Calculated band gap and electronic permittivity for crystals that contain hafnium

For 11 crystals that contain hafnium, the table gives the band gap and electronic permittivity as calculated with r2SCAN in the unnamed code.

| crystal | structure | band gap (eV) | electronic relative permittivity |
|---|---|---|---|
| HfSn3O8 | I-42m | 2.51 | 4.7 |
| HfSi3Ge2N8 | Cc | 3.54 | 4.6 |
| HfSnO4 | I4_1/a | 3.83 | 4.6 |
| Hf3SnO8 | I-42m | 4.45 | 4.7 |
| ZrHfO4 | Pmmn | 4.78 | 4.9 |
| ZrHfO4 | P-4m2 | 4.85 | 4.9 |
| HfO2 | Pca2_1 | 4.94 | 4.7 |
| ZrHf3O8 | Amm2 | 4.99 | 4.8 |
| HfO2 | P4_2/nmc | 5.26 | 4.7 |
| HfSiO4 | F-43m | 5.35 | 2.2 |
| Li2HfF6 | P-31m | 8.30 | 2.2 |

No clear trend connects band gap with electronic permittivity in this table. HfO2 (P4_2/nmc) (5.26 eV) and HfSiO4 (5.35 eV) hardly differ in band gap, but their electronic permittivity is 4.7 and 2.2.